Survey of point defects in crystals that contain sulfur with respect to outward shift of the neighbours and gap between filled and empty levels

The table below lists the outward shift of the neighbours and gap between filled and empty levels of 8 point defects in crystals that contain sulfur, calculated with PBE+D3(BJ) in GPAW.

```
crystal,crystal structure,defect,mean outward shift of neighbours (Å),gap between filled and empty levels (eV)
Ga8Se7S,P3m1,"Se vacancy (site 7 of 7), cell of 47 atoms",-0.363,0.366
GaS,P6_3/mmc,"S vacancy, +0.8% biaxial strain in the (0001) plane, cell of 31 atoms",-0.176,0.540
ZrSnS4,P-3m1,"S-on-Sn antisite, cell of 24 atoms",-0.092,0.789
W2TeS3,P3m1,"Te vacancy, cell of 23 atoms",-0.090,0.397
GeSnSe3S,P3m1,"S-on-Sn antisite, cell of 24 atoms",-0.081,0.017
Mo4Te2Se3S3,Pm,"Te vacancy (site 1 of 2), cell of 23 atoms",-0.071,0.180
WMoSeS3,P3m1,"S vacancy (site 2 of 3), cell of 23 atoms",-0.029,0.187
GaInS2,R3m,"In-on-Ga antisite, cell of 28 atoms",0.143,1.014
```

The largest outward shift of the neighbours in the table belongs to the In-on-Ga antisite in GaInS2 (0.143 Å), the smallest to the Se vacancy in Ga8Se7S (−0.363 Å). For the crystals listed, the outward shift of the neighbours gives no reliable indication of the gap between filled and empty levels.